Ran 7 point defects in crystals that contain tellurium in VASP 6.6.1 with r2SCAN. The table lists the resulting change in volume per atom and distance to the site's neighbours.

```
crystal     crystal structure                      defect  change in volume (%)  mean distance to neighbours (Å)
MgCdHgTe3                P3m1                    16.7% Cu                  −2.0                             2.60
PdTe2                    Pa-3   S-doped, cell of 24 atoms                  −1.6                             2.65
MgHg2Te2Se               P3m1                    12.5% Ag                  −1.4                             2.69
Cd6Te2Se3S               P3m1                    16.7% Ga                  −1.1                             2.60
HgCdTe2                   R3m  Ga-doped, cell of 28 atoms                  −0.3                             2.69
ZnCd3Te3Se                R3m  Sb-doped, cell of 32 atoms                  −0.2                             2.67
Mg4TeS3                  P3m1                    16.7% Cl                   3.7                             2.81
```

Where the change in volume per atom is larger, the distance to the site's neighbours is mostly larger as well. Cd6Te2Se3S with 16.7% Ga and S-doped PdTe2 go against this. Change in volume per atom: −1.1 % for Cd6Te2Se3S with 16.7% Ga, −1.6 % for S-doped PdTe2. Distance to the site's neighbours: 2.60 Å for Cd6Te2Se3S with 16.7% Ga, 2.65 Å for S-doped PdTe2. So Cd6Te2Se3S with 16.7% Ga has the larger change in volume per atom but the smaller distance to the site's neighbours. Average distance to the site's neighbours: 2.64 Å over the 4 crystals that contain cadmium, 2.72 Å over all others.